**Calculated surface energy, mean nearest-neighbour distance, electron affinity and band gap for films that contain tellurium**

Calculated with r2SCAN in VASP 6.6.1, the surface energy, mean nearest-neighbour distance, electron affinity and band gap of 8 films that contain tellurium are collected in the table below.

| crystal | crystal structure | film | surface energy (J/m²) | mean nearest-neighbour distance (Å) | electron affinity (eV) | band gap (eV) |
|---|---|---|---|---|---|---|
| Ge2BiSbTe5(010) | Cm | 9.1 Å | 0.20 | 2.78 | 4.503 | 0.207 |
| InCuTe2(110) | I-42d | 6.7 Å | 0.34 | 2.59 | 4.352 | 0.641 |
| GaTlTe2(100) | I4/mcm | 4.2 Å | 0.23 | 2.85 | 4.321 | 1.095 |
| Mg5Te3Se2(100) | C2/m | 18.3 Å | 0.38 | 2.74 | 3.685 | 1.681 |
| Mg3ZnCd2Te6(010) | Cm | 13.6 Å | 0.33 | 2.72 | 3.506 | 2.265 |
| MgZnTe2(11-20) | P3m1 | 6.6 Å | 0.32 | 2.64 | 3.173 | 2.669 |
| Rb2TeCl6(111) | Fm-3m | 18.3 Å | 0.08 | 2.77 | 3.435 | 2.836 |
| Zn5Te4Se(11-20) | R3m | 4.2 Å | 0.25 | 2.51 | 2.822 | 2.879 |

At 2.879 eV, the band gap of Zn5Te4Se(11-20) is the largest in the set, and at 0.207 eV, that of Ge2BiSbTe5(010) is the smallest. As the electron affinity increases, the band gap mostly decreases. The tendency fails for Rb2TeCl6(111) and MgZnTe2(11-20). Although Rb2TeCl6(111) has the larger electron affinity, 3.435 eV against 3.173 eV, its band gap of 2.836 eV is larger than the 2.669 eV of MgZnTe2(11-20). Split by whether they contain zinc, the crystals differ in mean band gap: 2.604 eV for those 3, 1.292 eV for the others.